## Density and volume per atom of selected crystals of space group Amm2 that contain germanium

The density and volume per atom of 14 crystals of space group Amm2 that contain germanium were calculated with PBE, using CP2K, and are collected in the table. The mean atomic mass column is obtained from the formula, not from the calculations.

```
crystal        density (g/cm³)  mean atomic mass (u)  volume per atom (Å³)
Zr3GeO8                    5.8                    40                 11.40
V2Mo2Si5Ge3                6.4                    54                 14.01
Mo2Si3Ge                   6.9                    58                 14.07
GeSnO3                     5.6                    48                 14.20
Ti2TaNi3Ge3                8.7                    75                 14.23
WMoSi2Ge2                  9.2                    80                 14.55
Ta2Mo2Si5Ge3               8.5                    76                 14.88
Nb2Mo2Si5Ge3               6.8                    61                 14.96
Ti2TaNiPd2Ge3              9.2                    85                 15.43
ZrWSi3Ge                   7.7                    72                 15.50
Si3Ge2SnC2                 4.6                    47                 16.94
La2Ni4SiGe3                7.2                    76                 17.56
ZrZn2Cu4GeS8               4.2                    50                 19.86
Si5Ge3                     3.4                    45                 21.63
```

Of all the entries, Si5Ge3 has the largest volume per atom, at 21.63 Å³. The smallest is that of Zr3GeO8, at 11.40 Å³. No clear link between the volume per atom and the density can be seen here. Recall that density equals mean atomic mass divided by volume per atom. For masses in u and volumes in Å³ the conversion factor to g/cm³ is 1.6605. The volume per atom hardly differs between GeSnO3 and Ti2TaNi3Ge3 (14.20 Å³, 14.23 Å³), while the density does: 5.6 g/cm³ against 8.7 g/cm³.